The table lists the maximum atomic spin moment and change in volume per atom of 8 point defects in crystals that contain aluminium, calculated with PBE in VASP.

| crystal | crystal structure | defect | max. spin moment of an atom (μB) | change in volume (%) |
|---|---|---|---|---|
| AlN | zinc blende | 6.25% Zn | 0.1 | 1.0 |
| AlCuO2 | R-3m | Cd-doped, cell of 28 atoms | 0.1 | 5.8 |
| Al3InO6 | R3 | Hg-doped, cell of 40 atoms | 0.1 | 4.6 |
| Ta3Al3N8 | R-3m | C-doped, cell of 28 atoms | 0.3 | 0.9 |
| Al2CoNi | P2/m | 25% Cu | 0.7 | 0.9 |
| AlCu | R-3m | Fe-doped, cell of 32 atoms | 2.0 | −1.8 |
| AlFeCo2 | Heusler | Ni-doped, cell of 32 atoms | 2.7 | −0.2 |
| Al2Ga2AsN3 | P3m1 | Fe-doped, cell of 32 atoms | 3.3 | −0.9 |

Where the maximum atomic spin moment is larger, the change in volume per atom is usually smaller. Ni-doped AlFeCo2 runs against this: its maximum atomic spin moment is larger than that of Fe-doped AlCu (2.7 μB against 2.0 μB), yet its change in volume per atom is larger (−0.2 % against −1.8 %). Cd-doped AlCuO2 has the largest change in volume per atom in the table (5.8 %), and Fe-doped AlCu has the smallest change in volume per atom (−1.8 %).